# Survey of point defects in crystals that contain magnesium: maximum shift of a host atom and outward shift of the neighbours

For 8 point defects in crystals that contain magnesium, the maximum shift of a host atom and outward shift of the neighbours were calculated with SevenNet-0, using SevenNet 0.13.0. The table collects the results.

```json
[
  {"crystal": "Mg2ZnO3", "crystal structure": "P2/m", "defect": "Zn-on-Mg antisite (site 3 of 3), cell of 48 atoms", "max. shift of a host atom (Å)": 0.03, "mean outward shift of neighbours (Å)": 0.03},
  {"crystal": "MgZn2Cd3Se2S4", "crystal structure": "P3m1", "defect": "Zn-on-Se antisite (next to 1 Mg and 3 Zn), cell of 36 atoms", "max. shift of a host atom (Å)": 0.05, "mean outward shift of neighbours (Å)": 0.04},
  {"crystal": "Mg7Zn", "crystal structure": "P-6m2", "defect": "Zn vacancy, cell of 47 atoms", "max. shift of a host atom (Å)": 0.05, "mean outward shift of neighbours (Å)": 0.04},
  {"crystal": "Mg2TiGeO6", "crystal structure": "R3", "defect": "Ti-on-Mg antisite (site 2 of 2), cell of 40 atoms", "max. shift of a host atom (Å)": 0.08, "mean outward shift of neighbours (Å)": -0.04},
  {"crystal": "Mg3FeF8", "crystal structure": "Cmmm", "defect": "F vacancy (site 2 of 3), cell of 23 atoms", "max. shift of a host atom (Å)": 0.28, "mean outward shift of neighbours (Å)": 0.23},
  {"crystal": "MgSiO3", "crystal structure": "Pnma", "defect": "O vacancy (3-fold site), cell of 39 atoms", "max. shift of a host atom (Å)": 0.32, "mean outward shift of neighbours (Å)": -0.04},
  {"crystal": "Mg5Zn2O7", "crystal structure": "C2/m", "defect": "O vacancy (next to 4 Mg and 2 Zn), cell of 41 atoms", "max. shift of a host atom (Å)": 0.43, "mean outward shift of neighbours (Å)": -0.06},
  {"crystal": "MgIr2O4", "crystal structure": "spinel", "defect": "O vacancy, cell of 27 atoms", "max. shift of a host atom (Å)": 0.63, "mean outward shift of neighbours (Å)": -0.47}
]
```

The largest maximum shift of a host atom belongs to the O vacancy in MgIr2O4 (0.63 Å), the smallest maximum shift of a host atom to the Zn-on-Mg antisite in Mg2ZnO3 (0.03 Å). The outward shift of the neighbours and the maximum shift of a host atom tend to move in opposite directions: a larger outward shift of the neighbours usually comes with a smaller maximum shift of a host atom. The F vacancy in Mg3FeF8 and the Zn-on-Mg antisite in Mg2ZnO3 go against the tendency. With 0.23 Å against 0.03 Å, the outward shift of the neighbours of the F vacancy in Mg3FeF8 is larger, while its maximum shift of a host atom, 0.28 Å, is larger than that of the Zn-on-Mg antisite in Mg2ZnO3, 0.03 Å. Averaged over the 4 crystals that contain zinc, the maximum shift of a host atom is 0.14 Å. For the remaining crystals it is 0.33 Å.